### Computed density and band gap across crystals that contain antimony

Using VASP with LAK, we computed the density and band gap for a set of 12 crystals that contain antimony, listed in the table that follows. Unlike the other columns, the mean atomic mass is taken straight from the formula.

```
crystal                density (g/cm³)  mean atomic mass (u)  band gap (eV)
Ti4CoIr3Sb4 (P-43m)                9.5                109.51            1.2
WSb2 (Pa-3)                        9.1                142.45            0.0
Zr5Bi3Sb (P6_3/mcm)                9.1                133.87            0.0
MoSb (WC type)                     8.8                108.86            0.0
MnPdSb (I-4m2)                     7.3                 94.37            0.0
ScNiSb (half-Heusler)              6.4                 75.14            0.4
GeSb2Se4 (I-4m2)                   5.4                 90.29            0.0
GaInSb2 (P-4m2)                    5.2                107.02            0.0
Ga2In2SbAs2P (Pm)                  5.0                 83.96            0.0
Al2GaB3Sb6 (P3m1)                  5.0                 73.89            0.0
Al3GaSb3P (Cm)                     4.1                 68.37            0.9
Al2SbP (R3m)                       3.4                 51.67            1.0
```

Ti4CoIr3Sb4 stands out with the highest density in the table (9.5 g/cm³), and Al2SbP has the lowest density (3.4 g/cm³). The mean atomic mass and the density follow each other fairly well. A higher mean atomic mass usually means a higher density. Not every crystal fits, though. GaInSb2 has a mean atomic mass of 107.02 u against 75.14 u for ScNiSb, but its density, at 5.2 g/cm³, is lower than the 6.4 g/cm³ of ScNiSb. The volume per atom of GaInSb2 is 34.1 Å³, compared with 19.5 Å³ for ScNiSb. That extra room is why GaInSb2 ends up less dense, despite its heavier atoms. MoSb and GaInSb2 have nearly the same mean atomic mass (108.86 u and 107.02 u), but their values of density differ clearly: 8.8 g/cm³ against 5.2 g/cm³. The 3 crystals that contain phosphorus have a mean density of 4.2 g/cm³, compared with 7.3 g/cm³ for the rest.